# Computed lattice parameter a and Grüneisen parameter of crystals with the Heusler structure

Covered here: 16 crystals with the Heusler structure, each with its lattice parameter a and Grüneisen parameter as calculated by PET-OMAD-S in UPET.

| crystal | a (Å) | Grüneisen parameter at 300 K |
|---|---|---|
| LiAl2Ru | 5.972 | 1.565 |
| NbAlRu2 | 6.123 | 1.701 |
| LiHfPd2 | 6.295 | 1.747 |
| LuRu2Sn | 6.456 | 1.857 |
| TiAlCu2 | 5.957 | 1.884 |
| MgScAg2 | 6.653 | 1.975 |
| YInCu2 | 6.538 | 2.054 |
| Li2AgAu | 6.154 | 2.061 |
| LiIn2Pd | 6.515 | 2.103 |
| AlRu2Mo | 6.054 | 2.158 |
| LiPd2Sn | 6.249 | 2.166 |
| TiGaCu2 | 5.940 | 2.184 |
| TiInAg2 | 6.542 | 2.397 |
| MgZnAg2 | 6.375 | 2.452 |
| Al2CuRh | 5.928 | 2.460 |
| TiAlPd2 | 6.178 | 2.588 |

Comparing lattice parameter a with Grüneisen parameter across the entries reveals no clear pattern. Values of Grüneisen parameter range from 1.565 for LiAl2Ru up to 2.588 for TiAlPd2.